The table lists density of states near the Fermi level, substitution energy, change in volume per atom and distance to the site's neighbours for 11 point defects in crystals that contain nitrogen, all computed with r2SCAN in VASP 6.6.1.

```
crystal,crystal structure,defect,DOS within 0.4 eV of the Fermi level (states/eV per atom),substitution energy (eV),change in volume (%),mean distance to neighbours (Å)
ZrHfCN,P3m1,"Ti-doped, cell of 36 atoms",0.3,0.580,-0.8,2.2632
ZrTiCN,P4mm,"Cl-doped, cell of 32 atoms",0.3,0.988,2.8,2.4774
Ti3CrN4,P4/mmm,"B-doped, cell of 32 atoms",0.4,2.704,1.1,2.1265
ZrHfN2,P-6m2,"Sc-doped, cell of 36 atoms",0.2,-0.186,-0.3,2.2941
ZrN,rock salt,"O-doped, cell of 32 atoms",0.3,-1.462,0.2,2.3901
Ti4CN3,R-3m,"Cl-doped, cell of 32 atoms",0.4,2.148,3.3,2.3757
MoN,P6_3mc,"Cr-doped, cell of 32 atoms",0.4,0.287,-1.0,2.1213
HfWCN,P3m1,"Nb-doped, cell of 36 atoms",0.4,0.088,-0.4,2.3055
TiTaCN,R3m,"B-doped, cell of 28 atoms",0.3,0.629,0.6,2.1797
HfTiN2,P4/mmm,"Sn-doped, cell of 32 atoms",0.4,6.455,1.9,2.2050
Al4PN3,P3m1,"Te-doped, cell of 32 atoms",0.1,2.466,1.2,2.6048
```

At 6.455 eV, the substitution energy of Sn-doped HfTiN2 is the highest here. The substitution energy of O-doped ZrN, -1.462 eV, is the lowest. Where the change in volume per atom is larger, the substitution energy is mostly higher as well. One exception is Cl-doped ZrTiCN. Its change in volume per atom is larger than that of B-doped Ti3CrN4 (2.8 % vs 1.1 %), but its substitution energy is lower (0.988 eV vs 2.704 eV). Averaged over the 5 crystals that contain titanium, the substitution energy is 2.585 eV, against 0.296 eV for the rest. Energies refer to neutral defects, and the pure elements serve as the reservoir for exchanged atoms.